**Young's modulus and transverse speed of sound of crystals of four elements**

The rows hold 9 crystals of four elements. Their Young's modulus and transverse speed of sound are calculated values, obtained with MACE-MPA-0 in MACE.

| crystal | structure | Young's modulus (GPa) | transverse speed of sound (km/s) |
|---|---|---|---|
| Hf3Rh3Si2Ge | P-6 | 217 | 2.7 |
| Ba2TiPbO6 | P4mm | 152 | 3.0 |
| K2TaVO6 | Amm2 | 122 | 3.0 |
| Co3Pd2MoSi3 | Amm2 | 213 | 3.1 |
| V2WMoO8 | P1 | 193 | 3.3 |
| Y2ScGaO6 | R3 | 165 | 3.5 |
| Ba4TiSn3O12 | Im-3m | 215 | 3.6 |
| MnMoAsP | P3m1 | 249 | 3.7 |
| Sc2Ga2SiO8 | C2/m | 185 | 4.2 |

Here the Young's modulus of a crystal does not help to predict its transverse speed of sound.